## Computed density and band gap for crystals that contain phosphorus

Values for density and band gap of 16 crystals that contain phosphorus come from r2SCAN calculations run in VASP.

| crystal | structure | density (g/cm³) | band gap (eV) |
|---|---|---|---|
| Al2BP3 | I-4m2 | 2.5 | 1.18 |
| Al7Sb3P4 | R3m | 3.3 | 0.47 |
| CuSiP2 | I-42d | 3.6 | 0.00 |
| NbPO5 | C2/c | 3.8 | 3.36 |
| AlGa2As2P | I-4m2 | 4.4 | 1.78 |
| AlIn2AsP2 | Imm2 | 4.4 | 1.51 |
| Mg2Cu2AsP | P-6m2 | 4.8 | 0.00 |
| VP2 | P6/mmm | 4.9 | 0.00 |
| AlIn3Sb2P2 | R3m | 4.9 | 0.00 |
| Cu4SnP4 | P-43m | 5.1 | 0.00 |
| AlIn3Sb3P | P3m1 | 5.1 | 0.00 |
| Ga4SbAs2P | P3m1 | 5.1 | 0.00 |
| V4P2O | P-6m2 | 5.2 | 0.00 |
| VMoP2 | P3m1 | 6.2 | 0.00 |
| HfPtP2Cl2 | P2/m | 6.8 | 0.00 |
| Ta2AsP | Imm2 | 11.7 | 0.00 |

Ta2AsP has the highest density (11.7 g/cm³), Al2BP3 the lowest (2.5 g/cm³). Crystals with a higher density mostly have a smaller band gap. Compare NbPO5 and Al2BP3: the density of NbPO5 is higher (3.8 g/cm³ against 2.5 g/cm³), while its band gap is larger (3.36 eV against 1.18 eV).